VASP 6.6.1 was used with rev-vdW-DF2 to calculate lattice parameter a and formation energy. The calculations cover 9 crystals of space group Pmn2_1 that contain fluorine. The table below gives the results.

```
crystal    a (Å)  formation energy (eV/atom)
Sn2NF      3.479                     −0.7779
SiPbS2F2   4.693                     −1.5042
MgGeF4     3.652                     −2.7905
Sn2AsF     3.990                     −0.8290
SrSiS2F2   4.733                     −2.0739
MgPbF4     3.786                     −2.9472
SiSnSe2F2  4.930                     −1.3158
MgSnF4     3.754                     −2.8902
SiSnS2F2   4.640                     −1.4677
```

Of all crystals in the table, SiSnSe2F2 has the largest lattice parameter a, with 4.930 Å. Sn2NF has the smallest, with 3.479 Å. The lattice parameter a does not follow the formation energy in any clear way here.

Going down the group in the series MgGeF4 3.652 Å, MgSnF4 3.754 Å, MgPbF4 3.786 Å, the lattice parameter a increases at every step. Of the crystals in the table, 4 contain silicon. Their mean lattice parameter a is 4.749 Å. For the rest the mean is 3.732 Å.